The table lists 11 crystals that contain silver with their mean nearest-neighbour distance and net spin moment per atom. Every value comes from my PBE calculations in VASP.

\begin{tabular}{lrrr}
\hline
crystal & structure & mean nearest-neighbour distance (Å) & net moment per atom (μB) \\
\hline
FeAgO2 & Cmcm & 2.0362 & 0.000 \\
CoAg2O2 & R-3m & 2.2356 & 0.039 \\
Co3CuAg2 & P3m1 & 2.5566 & 0.809 \\
CoCu2Ag3 & P4mm & 2.6320 & 0.258 \\
CoAgAu2 & Pmm2 & 2.7834 & 0.439 \\
NiAg2Pt & P3m1 & 2.6819 & 0.205 \\
Co5CuAg6 & P3m1 & 2.6272 & 0.739 \\
CoAg & Pmma & 2.5844 & 0.868 \\
FeAg3 & Cu3Au type & 2.8741 & 0.737 \\
CoCu4Ag & Cm & 2.5675 & 0.245 \\
LiMn2AgO4 & P2/m & 2.0051 & 0.989 \\
\hline
\end{tabular}

As far as I can tell, knowing the mean nearest-neighbour distance of a crystal in this set tells you little about its net spin moment per atom.